# Computed density and volume per atom of crystals of four elements

The table lists the density and volume per atom of 7 crystals of four elements, calculated with r2SCAN+SOC in the unnamed code. No calculation is needed for the mean atomic mass, which follows from the formula.

<table>
<tr><th>crystal</th><th>structure</th><th>density (g/cm³)</th><th>mean atomic mass (u)</th><th>volume per atom (Å³)</th></tr>
<tr><td>Cu2ZnSnS4</td><td>P-42c</td><td>4.60</td><td>54.9</td><td>19.814</td></tr>
<tr><td>La2BeSb2Te</td><td>P-6m2</td><td>4.67</td><td>109.7</td><td>38.979</td></tr>
<tr><td>SiGeSnN4</td><td>Pm</td><td>5.07</td><td>39.4</td><td>12.895</td></tr>
<tr><td>Ba2ZrSnO6</td><td>Fm-3m</td><td>6.67</td><td>58.1</td><td>14.456</td></tr>
<tr><td>Nb4VC2N3</td><td>P-6m2</td><td>7.60</td><td>48.9</td><td>10.681</td></tr>
<tr><td>ZrHf2TiO8</td><td>I-4</td><td>7.89</td><td>52.0</td><td>10.948</td></tr>
<tr><td>HfTiPb2O6</td><td>I4mm</td><td>9.14</td><td>73.7</td><td>13.392</td></tr>
</table>

The largest volume per atom belongs to La2BeSb2Te, at 38.979 Å³. The smallest belongs to Nb4VC2N3, at 10.681 Å³. In most cases, the crystal with the larger volume per atom also has the higher mean atomic mass. Counterexample: Cu2ZnSnS4 and HfTiPb2O6. Volume per atom: 19.814 Å³ and 13.392 Å³. Mean atomic mass: 54.9 u and 73.7 u. So Cu2ZnSnS4 has the larger volume per atom and yet the lower mean atomic mass.